**Table of linear thermal expansion coefficient at 300 K, Debye temperature and Poisson's ratio for crystals that contain vanadium**

Quantum ESPRESSO 7.5 was used to calculate the linear thermal expansion coefficient at 300 K, Debye temperature and Poisson's ratio of 10 crystals that contain vanadium with PBEsol, and the results were entered in the table.

| crystal | structure | linear thermal expansion at 300 K (×10⁻⁶/K) | elastic Debye temperature (K) | Poisson's ratio |
|---|---|---|---|---|
| VPd2 | Immm | 9.3 | 410.2 | 0.320 |
| VH2 | fluorite | 4.9 | 814.6 | 0.282 |
| VAl | Cmmm | 9.0 | 583.2 | 0.271 |
| VAs | NiAs type | 9.3 | 480.4 | 0.262 |
| Ta2VB6 | R-3m | 6.1 | 749.8 | 0.210 |
| VZn3 | Cu3Au type | 12.2 | 439.7 | 0.267 |
| VSe | WC type | 9.5 | 500.8 | 0.229 |
| VPd | P4/mmm | 9.4 | 467.4 | 0.291 |
| VB2 | P6/mmm | 5.4 | 1163.7 | 0.166 |
| VN | WC type | 4.5 | 1068.9 | 0.192 |

A higher Poisson's ratio mostly went together with a lower Debye temperature. Compared with VAs, VH2 had a higher Poisson's ratio, 0.282 against 0.262, but a higher Debye temperature, 814.6 K against 480.4 K, contrary to the tendency. Of the crystals listed, VPd2 had the highest Poisson's ratio, 0.320, and VB2 had the lowest Poisson's ratio, 0.166.